For 17 crystals of two elements, the minimum direct gaps were calculated with HSE06 using PySCF 2.15.1, and the results are collected in the table below. The crystal structures were relaxed beforehand with LDA. The mean atomic mass in the table is not a calculated result but follows directly from the chemical formula.

```
crystal	mean atomic mass (u)	minimum direct gap (eV)
GaN (wurtzite)	42	3.235
SnS2 (I-42d)	61	2.638
SiGe3 (P3m1)	61	0.970
Si3Ge (R-3m)	39	0.974
SiGe3 (C2/m)	61	1.063
PbTe (rock salt)	167	1.010
Cu2Se (Pn-3m)	69	2.522
CO2 (Fd-3m)	15	6.618
SnO2 (Fd-3m)	50	3.300
LiF (rock salt)	13	12.183
Cu2O (Pn-3m)	48	1.784
InAs (wurtzite)	95	0.399
Si3Sn (R-3m)	51	0.432
GeO2 (Fd-3m)	35	4.811
GeTe (R3m)	100	0.696
SiSn (R-3m)	73	1.125
TiO2 (Fd-3m)	27	4.827
```

Crystals with a larger minimum direct gap generally have a lower mean atomic mass, although the trend is not without exceptions. For SnS2 and Si3Ge the pattern is reversed: SnS2 has the larger minimum direct gap (2.638 eV vs 0.974 eV) but the higher mean atomic mass (61 u vs 39 u). At 12.183 eV, the minimum direct gap of LiF is the largest in the set. At the other end, InAs has a minimum direct gap of 0.399 eV.